**Effective hole mass and band gap of selected crystals that contain carbon**

The effective hole mass and band gap of 9 crystals that contain carbon were calculated with PBEsol, using SIESTA, and are collected in the table. All structures were first relaxed using r2SCAN. The mean atomic mass is fixed by the formula and is not an output of the calculations.

```
crystal      structure  hole mass (mₑ)  band gap (eV)  mean atomic mass (u)
ScIn3C3       P6_3/mmc            0.18            0.5                 60.78
La2C2BrN4Cl         Pm            5.03            3.2                 47.32
ScGa3C3       P6_3/mmc            0.33            0.3                 41.45
HfSi3C4           P3m1            2.26            0.8                 38.85
CdCO3             R-3c            1.70            2.8                 34.48
SrCO3             R-3c            2.47            4.6                 29.53
Si4SnC5           P3m1            0.61            0.6                 29.11
ZrSi3C4           P3m1            2.08            0.7                 27.94
Si4GeC5           P3m1            0.57            1.6                 24.50
```

La2C2BrN4Cl has the largest effective hole mass in the table (5.03 mₑ) and ScIn3C3 the smallest (0.18 mₑ). On the whole, the band gap is larger where the effective hole mass is larger. Compare HfSi3C4 with CdCO3: the effective hole mass is 2.26 mₑ and 1.70 mₑ respectively, so HfSi3C4 has the larger effective hole mass, yet its band gap is smaller (0.8 eV against 2.8 eV).